# Band gaps of crystals that contain bromine

The values in this table are band gaps for 15 crystals that contain bromine, calculated in Quantum ESPRESSO 7.5 at the PBE+D2 level. The atomic positions and cell shapes were taken from a prior PBE+D3(BJ) relaxation. Keep in mind that the average atomic mass is simply worked out from the formula and involves no calculation of the crystal.

\begin{tabular}{lrrr}
\hline
crystal & structure & mean atomic mass (u) & band gap (eV) \\
\hline
ZrBrN & Pmmn & 61.71 & 1.81 \\
Ti2BrN2Cl & Pmm2 & 39.85 & 0.62 \\
Ca2H2BrCl & P4mm & 32.92 & 3.96 \\
SbBr4 & Cmmm & 88.28 & 0.00 \\
Zn2PBr & R3m & 60.41 & 0.00 \\
Ti2I2BrCl3 & Pm & 66.97 & 0.00 \\
ZrBr & R-3m & 85.56 & 0.00 \\
NbIBrO & C2 & 78.93 & 0.73 \\
MgBr2 & CdI2 type & 61.37 & 4.37 \\
SbSBr & Pnma & 77.91 & 1.63 \\
Sr3Fe2Br2O5 & I4/mmm & 51.20 & 0.00 \\
AlCuBr2Cl2 & Cm & 53.54 & 1.56 \\
AlCuAsBr & R3m & 61.34 & 0.00 \\
NiBrCl & R3m & 58.02 & 0.68 \\
VAsBr & P3m1 & 68.59 & 0.00 \\
\hline
\end{tabular}

I could not see any consistent connection between the mean atomic masses and the band gaps in this set. With mean atomic masses of 60.41 u and 61.37 u, Zn2PBr and MgBr2 are very close in mean atomic mass. Their band gaps, 0.00 eV and 4.37 eV, are not.

It is worth remembering that a calculation of this type cannot say whether a crystal can be made. Some of the ones listed here exist only on paper.